The elastic constant C12, Poisson's ratio, density and lattice parameter a shown here for 8 crystals of space group P3m1 that contain phosphorus were obtained by calculation, with LDA as the method and CP2K as the program.

| crystal | C12 (GPa) | Poisson's ratio | density (g/cm³) | a (Å) |
|---|---|---|---|---|
| In2AsP | 48 | 0.299 | 5.311 | 4.191 |
| CuAsPCl | 40 | 0.337 | 4.810 | 3.540 |
| Al3AsP2 | 53 | 0.263 | 2.905 | 3.886 |
| Ga3AsP2 | 49 | 0.241 | 4.668 | 3.871 |
| AlInP2 | 55 | 0.286 | 3.786 | 3.970 |
| B3SbAsP | 55 | 0.154 | 5.150 | 3.406 |
| AlIn2P3 | 51 | 0.286 | 4.172 | 4.032 |
| In3AsP2 | 46 | 0.294 | 5.168 | 4.177 |

As a rule, though not a strict one, the crystals with a higher Poisson's ratio are those with a lower elastic constant C12. The tendency does not always hold. For AlInP2 the Poisson's ratio is 0.286, for Ga3AsP2 it is 0.241. The elastic constant C12 of AlInP2 is 55 GPa, which is higher than the 49 GPa of Ga3AsP2.